The table lists the densities of states near the Fermi level of 6 crystals that contain gallium, as calculated with MS2 in VASP 6.6.1. The geometries used here were obtained from an earlier relaxation with rev-vdW-DF2. The mean atomic mass is not a calculated result. It follows directly from the chemical formula.

<table>
<tr><th>crystal</th><th>mean atomic mass (u)</th><th>DOS within 0.2 eV of the Fermi level (states/eV per atom)</th></tr>
<tr><td>GaPbTe (R-3m)</td><td>134.84</td><td>0.52</td></tr>
<tr><td>Ga2Pb2Te5 (P-3m1)</td><td>132.43</td><td>0.38</td></tr>
<tr><td>GaGe2BiTe5 (R3m)</td><td>118.00</td><td>0.31</td></tr>
<tr><td>GaGe2SbTe5 (P3m1)</td><td>108.30</td><td>0.28</td></tr>
<tr><td>GaInGe2Te5 (R3m)</td><td>107.53</td><td>0.28</td></tr>
<tr><td>Ga2TeSe2 (R3m)</td><td>85.00</td><td>0.28</td></tr>
</table>

In general, the density of states near the Fermi level is higher where the mean atomic mass is higher. Among the listed crystals, 3 contain germanium. Their mean density of states near the Fermi level is 0.29 states/eV per atom, compared with 0.39 states/eV per atom for the rest.